### Band gap, electron affinity and ionisation energy of films that contain cadmium

Calculations with LDA in PySCF supply the band gap, electron affinity and ionisation energy of 6 films that contain cadmium, which the following table sets side by side. The atomic positions and cell shapes are relaxed beforehand with r2SCAN.

```
crystal,crystal structure,film,band gap (eV),electron affinity (eV),ionisation energy (eV)
In4CdSb4S(11-20),R3m,4.5 Å,1.19,3.91,5.1
Cd2TeSe(11-20),P3m1,6.7 Å,1.61,4.20,5.8
Cd3SeS2(110),Cmc2_1,18.8 Å,1.11,4.88,6.0
CdTe(10-10),wurtzite,4.0 Å,1.81,3.81,5.6
CdSe(110),zinc blende,11.0 Å,1.10,4.73,5.8
Cd2SeS(100),P4/nmm,4.0 Å,0.79,4.62,5.4
```

No crystal here has a band gap above that of CdTe(10-10), 1.81 eV, and none falls below that of Cd2SeS(100), 0.79 eV. Sort the crystals by band gap, and their electron affinities mostly run the other way. The trend does not hold for Cd3SeS2(110) and Cd2SeS(100). The band gap of Cd3SeS2(110) (1.11 eV) exceeds that of Cd2SeS(100) (0.79 eV), while the electron affinity of Cd3SeS2(110) (4.88 eV) is larger than the 4.62 eV of Cd2SeS(100). Split the table in two: 3 crystals contain sulfur and average a band gap of 1.03 eV, and the remaining ones average 1.51 eV.